Here we compare distance to the site's neighbours and change in volume per atom for 6 point defects in crystals that contain cadmium. The values come from calculations with PBEsol, run in the unnamed plane-wave code.

| crystal | crystal structure | defect | mean distance to neighbours (Å) | change in volume (%) |
|---|---|---|---|---|
| CaCdC2O6 | R-3 | Ag-doped, cell of 40 atoms | 2.32 | -0.7 |
| Cd3As2 | P4_2/nmc | S-doped, cell of 40 atoms | 2.80 | 0.1 |
| CdS | rock salt | 25% Sb | 2.74 | 4.2 |
| CdSbO3 | R3 | Al-doped, cell of 40 atoms | 2.02 | -2.8 |
| Mg2ZnCdO4 | P3m1 | N-doped, cell of 32 atoms | 2.00 | -0.4 |
| ThCd2 | P6/mmm | 8.33% In | 2.92 | 0.6 |

Distance to the site's neighbours spans from 2.00 Å for N-doped Mg2ZnCdO4 to 2.92 Å for ThCd2 with 8.33% In. So ThCd2 with 8.33% In has the largest distance to the site's neighbours and N-doped Mg2ZnCdO4 the smallest distance to the site's neighbours. As a rule, a larger change in volume per atom goes with a larger distance to the site's neighbours. Some crystals may not follow it. Not every crystal fits. CdS with 25% Sb has a larger change in volume per atom than S-doped Cd3As2 (4.2 % against 0.1 %), but a smaller distance to the site's neighbours (2.74 Å against 2.80 Å).